Let us work through a set of 9 crystals of space group P3m1 that contain sulfur. Their Poisson's ratio and maximum zone-centre phonon frequency without LO shift were calculated with CP2K 2026.2 at the PBE level and are listed below.

| crystal | Poisson's ratio | max. phonon at Γ, no LO shift (cm⁻¹) |
|---|---|---|
| Hg2SeS | 0.3605 | 226.16 |
| Cd2SeS | 0.3559 | 247.60 |
| Cd4TeSeS2 | 0.3551 | 269.29 |
| Zn2SeS | 0.2994 | 287.48 |
| ZnCdHgS3 | 0.3421 | 307.60 |
| CdZnS2 | 0.3328 | 308.66 |
| ZnCd2S3 | 0.3424 | 308.91 |
| LiInS2 | 0.3061 | 396.90 |
| LiAlS2 | 0.2951 | 557.59 |

Of all the crystals listed, Hg2SeS has the highest Poisson's ratio, 0.3605, while LiAlS2 has the lowest, 0.2951. Comparing the columns, crystals with a higher Poisson's ratio mostly have a lower maximum zone-centre phonon frequency without LO shift. An exception appears with ZnCd2S3 and Zn2SeS. Although ZnCd2S3 has the higher Poisson's ratio (0.3424 against 0.2994), its maximum zone-centre phonon frequency without LO shift of 308.91 cm⁻¹ is higher than the 287.48 cm⁻¹ of Zn2SeS. Splitting the table helps here. The 5 crystals that contain cadmium average 0.3457 in Poisson's ratio, while the rest average 0.3153. Going down the group in the series Zn2SeS 0.2994, Cd2SeS 0.3559, Hg2SeS 0.3605, the Poisson's ratio grows steadily from one crystal to the next.